Maximum gap near the Fermi level and maximum atomic spin moment of point defects in crystals that contain tin

For 14 point defects in crystals that contain tin I computed the maximum gap near the Fermi level and maximum atomic spin moment with PBE in GPAW 26.7.0, and the results are collected in the table below. The crystal structures were relaxed beforehand with PBEsol.

```json
[
  {"crystal": "TiPtSn", "crystal structure": "half-Heusler", "defect": "V-doped, cell of 24 atoms", "max. gap near the Fermi level (eV)": 0.404, "max. spin moment of an atom (μB)": 1.29},
  {"crystal": "SnSiO4", "crystal structure": "P-42_1m", "defect": "Nb-doped, cell of 24 atoms", "max. gap near the Fermi level (eV)": 1.793, "max. spin moment of an atom (μB)": 0.72},
  {"crystal": "CdSnO3", "crystal structure": "C2/m", "defect": "Sn vacancy, cell of 29 atoms", "max. gap near the Fermi level (eV)": 0.509, "max. spin moment of an atom (μB)": 0.58},
  {"crystal": "SnO2", "crystal structure": "P4_2/mnm", "defect": "Sn vacancy, cell of 23 atoms", "max. gap near the Fermi level (eV)": 1.197, "max. spin moment of an atom (μB)": 0.41},
  {"crystal": "GeSnO4", "crystal structure": "P-42_1m", "defect": "Ge vacancy, cell of 23 atoms", "max. gap near the Fermi level (eV)": 1.414, "max. spin moment of an atom (μB)": 0.39},
  {"crystal": "GeSn3O8", "crystal structure": "Immm", "defect": "Sn vacancy (site 1 of 2), cell of 23 atoms", "max. gap near the Fermi level (eV)": 1.077, "max. spin moment of an atom (μB)": 0.37},
  {"crystal": "Hf2SiSnO8", "crystal structure": "Imm2", "defect": "Hf vacancy (site 1 of 2), cell of 23 atoms", "max. gap near the Fermi level (eV)": 1.691, "max. spin moment of an atom (μB)": 0.37},
  {"crystal": "CdSnF6", "crystal structure": "R-3", "defect": "Cd-on-Sn antisite, +1.2% biaxial strain in the (0001) plane, cell of 32 atoms", "max. gap near the Fermi level (eV)": 3.215, "max. spin moment of an atom (μB)": 0.28},
  {"crystal": "Ge3Sn3N8", "crystal structure": "R3", "defect": "C-doped, cell of 28 atoms", "max. gap near the Fermi level (eV)": 0.644, "max. spin moment of an atom (μB)": 0.24},
  {"crystal": "SnS2", "crystal structure": "Fd-3m", "defect": "P-doped, cell of 24 atoms", "max. gap near the Fermi level (eV)": 0.380, "max. spin moment of an atom (μB)": 0.22},
  {"crystal": "ZnCdSnO4", "crystal structure": "Imma", "defect": "Cd-on-Sn antisite, cell of 28 atoms", "max. gap near the Fermi level (eV)": 0.672, "max. spin moment of an atom (μB)": 0.18},
  {"crystal": "SiGe2SnO8", "crystal structure": "C2", "defect": "Al-doped, cell of 24 atoms", "max. gap near the Fermi level (eV)": 2.953, "max. spin moment of an atom (μB)": 0.17},
  {"crystal": "Ge2SnN4", "crystal structure": "Imma", "defect": "C-doped, cell of 28 atoms", "max. gap near the Fermi level (eV)": 0.310, "max. spin moment of an atom (μB)": 0.16},
  {"crystal": "SiGeSnN4", "crystal structure": "Cc", "defect": "In-doped, cell of 28 atoms", "max. gap near the Fermi level (eV)": 1.488, "max. spin moment of an atom (μB)": 0.07}
]
```

The maximum gap near the Fermi level does not follow the maximum atomic spin moment in any clear way in this set. The maximum atomic spin moment spans from 0.07 μB for In-doped SiGeSnN4 up to 1.29 μB for V-doped TiPtSn. The 3 crystals that contain nitrogen have a mean maximum atomic spin moment of 0.16 μB, against 0.45 μB for the rest.